Below are calculated net spin moment per atom and density of states near the Fermi level for 11 crystals that contain oxygen. The method throughout is SCAN, and the code is VASP 6.6.1. Before these calculations, all structures had been relaxed with r2SCAN.

| crystal | structure | net moment per atom (μB) | DOS within 0.2 eV of the Fermi level (states/eV per atom) |
|---|---|---|---|
| FeRuBi2O6 | C2/m | 0.599 | 0.30 |
| LaAl2FeO6 | P4/mmm | 0.500 | 0.10 |
| NbFePb2O6 | P4/mmm | 0.483 | 0.12 |
| Ba2NbFeO6 | P4/mmm | 0.474 | 0.15 |
| Sr2TaFeO6 | P4/mmm | 0.470 | 0.14 |
| NaLaRu2O6 | P4/mmm | 0.400 | 0.18 |
| NiBiO3 | Imma | 0.199 | 0.18 |
| TiTaO4 | I-4m2 | 0.136 | 0.34 |
| TiNbO4 | I-4m2 | 0.111 | 0.43 |
| CaRu2PbO6 | I-42m | 0.073 | 0.45 |
| BaCaRu2O6 | I-42m | 0.000 | 1.06 |

The density of states near the Fermi level ranges from 0.10 states/eV per atom for LaAl2FeO6 up to 1.06 states/eV per atom for BaCaRu2O6. There is a rough trend in the table: a larger net spin moment per atom mostly comes with a lower density of states near the Fermi level. An exception to watch for is FeRuBi2O6. Its net spin moment per atom of 0.599 μB is above the 0.470 μB of Sr2TaFeO6, and still its density of states near the Fermi level (0.30 states/eV per atom) is higher than that of Sr2TaFeO6 (0.14 states/eV per atom). The 4 crystals that contain ruthenium have a mean density of states near the Fermi level of 0.50 states/eV per atom. The others average 0.21 states/eV per atom.